We calculated the density of states near the Fermi level, elastic constant C44 and bulk modulus of 14 elemental crystals with PBE in SIESTA. The results are collected in the table below.

| crystal | structure | DOS within 0.2 eV of the Fermi level (states/eV per atom) | C44 (GPa) | bulk modulus (GPa) |
|---|---|---|---|---|
| Na | hcp | 0.4 | 3.23 | 9 |
| Li | hcp | 0.5 | 5.53 | 15 |
| Mn | bcc | 2.0 | 131.66 | 252 |
| Na | bcc | 0.4 | 7.09 | 10 |
| Cr | bcc | 0.7 | 102.70 | 266 |
| Be | hcp | 0.1 | 179.31 | 139 |
| Li | bcc | 0.5 | 13.14 | 14 |
| Sn | I4/mmm | 0.5 | 16.77 | 43 |
| Zr | fcc | 1.5 | 50.44 | 93 |
| Sc | bcc | 2.5 | 32.78 | 53 |
| Li | fcc | 0.5 | 13.25 | 14 |
| Ti | P6/mmm | 1.0 | 55.02 | 118 |
| Al | P6_3/mmc | 0.4 | 26.96 | 77 |
| Re | fcc | 0.9 | 226.47 | 382 |

The elastic constant C44 is highest for Re, at 226.47 GPa, and lowest for Na (hcp), at 3.23 GPa. The table shows a tendency for the elastic constant C44 to increase with the bulk modulus. Some crystals do not fit this tendency. The tendency does not hold for Cr and Be. For Cr, the bulk modulus is 266 GPa and the elastic constant C44 is 102.70 GPa. For Be, they are 139 GPa and 179.31 GPa. So Cr has the higher bulk modulus but the lower elastic constant C44.